# Films that contain cobalt, surface energy and mean nearest-neighbour distance

This page lists the surface energy and mean nearest-neighbour distance of 10 films that contain cobalt. I calculated all values with MACE-MPA-0 in MACE 0.3.16.

| crystal | crystal structure | film | surface energy (J/m²) | mean nearest-neighbour distance (Å) |
|---|---|---|---|---|
| CoNiSiGe(010) | Pmn2_1 | 16.0 Å | 1.680 | 2.3120 |
| CoCu(100) | C2/m | 8.2 Å | 1.568 | 2.4069 |
| CoNiPd(11-20) | P3m1 | 6.6 Å | 1.798 | 2.4304 |
| ZnCo2Sn(110) | P4/mmm | 4.3 Å | 1.019 | 2.5282 |
| CoPdSeO(11-20) | R3m | 7.9 Å | 0.353 | 2.0748 |
| Fe3CoNiPt(010) | Amm2 | 3.7 Å | 2.075 | 2.4646 |
| InFeCo2(110) | Heusler | 4.2 Å | 1.355 | 2.4936 |
| Co3Ag(100) | I4/mmm | 3.7 Å | 1.396 | 2.4570 |
| Al6Co(100) | C2/m | 12.9 Å | 0.821 | 2.4972 |
| CoGe(100) | C2/m | 11.4 Å | 1.712 | 2.3789 |

The highest surface energy in the table belongs to Fe3CoNiPt(010) (2.075 J/m²), the lowest to CoPdSeO(11-20) (0.353 J/m²). I looked for a link between mean nearest-neighbour distance and surface energy here and did not find a clear one.